For 7 crystals that contain indium, I calculated the formation energy and mean nearest-neighbour distance with LDA as implemented in the unnamed plane-wave code. The results are collected in the following table.

| crystal | structure | formation energy (eV/atom) | mean nearest-neighbour distance (Å) |
|---|---|---|---|
| Al3In | P-6m2 | 0.113 | 2.841 |
| In16Se11S | Pm | −0.409 | 2.680 |
| Ga3InSb4 | R3m | −0.096 | 2.637 |
| In2NiCu7Ag2 | Pmm2 | 0.067 | 2.570 |
| La2GaInNi8 | P-6m2 | −0.336 | 2.471 |
| InPS4 | I-4 | −0.469 | 2.115 |
| Al2In4PN5 | P3m1 | −0.426 | 2.044 |

I obtain the highest formation energy for Al3In, with 0.113 eV/atom, and the lowest for InPS4, with −0.469 eV/atom. There is a general tendency for the mean nearest-neighbour distance to be larger when the formation energy is higher. The tendency does not hold for In2NiCu7Ag2 and In16Se11S. The formation energy of In2NiCu7Ag2 is higher (0.067 eV/atom, against −0.409 eV/atom for In16Se11S). Its mean nearest-neighbour distance is smaller (2.570 Å, against 2.680 Å).